I ran 7 crystals of space group I4/mmm through GPAW at the r2SCAN level. The table gives their effective electron mass and minimum direct gap. The mean atomic mass only depends on the formula. It isn't one of the calculated values.

```
crystal   electron mass (mₑ)  mean atomic mass (u)  minimum direct gap (eV)
Rb2CaH4                 0.78                  30.7                    3.787
Y2MgO4                  0.52                  38.0                    3.640
Y2TeO2                  1.71                  67.5                    2.784
Ca2ZnP2                 0.75                  41.5                    1.502
Ca4Bi2O                 0.24                  84.9                    1.501
Ag4WO4                  0.33                  75.5                    1.154
BaCu2Se2                0.24                  84.5                    0.643
```

Minimum direct gap and effective electron mass tend to go together. Where the minimum direct gap is larger, the effective electron mass is usually larger too. Y2TeO2 and Rb2CaH4 are a counterexample. With 3.787 eV against 2.784 eV, Rb2CaH4 has the larger minimum direct gap. But its effective electron mass is smaller: 0.78 mₑ, against 1.71 mₑ for Y2TeO2.